# Elastic constant C12, density, elastic constant C44 and shear modulus of crystals of four elements

Listed below are 11 crystals of four elements with their elastic constant C12, density, elastic constant C44 and shear modulus, all calculated with PET-OMat-S using UPET 0.3.1.

| crystal | C12 (GPa) | density (g/cm³) | C44 (GPa) | shear modulus (GPa) |
|---|---|---|---|---|
| LaAl2FeO6 (Fm-3m) | 124 | 5.43 | 92.52 | 85 |
| AlCoNiRu (F-43m) | 174 | 8.27 | 131.85 | 65 |
| Ti3Pd3Si2Ge (P-62m) | 112 | 7.11 | 85.36 | 60 |
| AlAgPtRu (F-43m) | 163 | 11.81 | 74.75 | 44 |
| AlGa5As2P4 (P3m1) | 35 | 4.05 | 34.72 | 40 |
| Ga4SbAsP2 (R3m) | 33 | 4.69 | 32.49 | 36 |
| CaSc2GeO6 (Fm-3m) | 60 | 3.63 | 15.50 | 34 |
| CaLi3MnP3 (R-3) | 32 | 2.41 | 33.41 | 27 |
| Cu2HgSiSe4 (I-4) | 46 | 5.97 | 31.18 | 22 |
| NaSbSeS (R3m) | 25 | 4.27 | 19.35 | 21 |
| Be3Cd3TeS5 (P3m1) | 41 | 4.24 | 14.66 | 18 |

Most crystals with a higher shear modulus also show a higher elastic constant C44. Compared with Cu2HgSiSe4, CaSc2GeO6 goes against the tendency. Its shear modulus is higher (34 GPa against 22 GPa), but its elastic constant C44 is lower (15.50 GPa against 31.18 GPa). Crystals that contain aluminium, 4 in number, have a mean shear modulus of 58 GPa, while the rest average 31 GPa.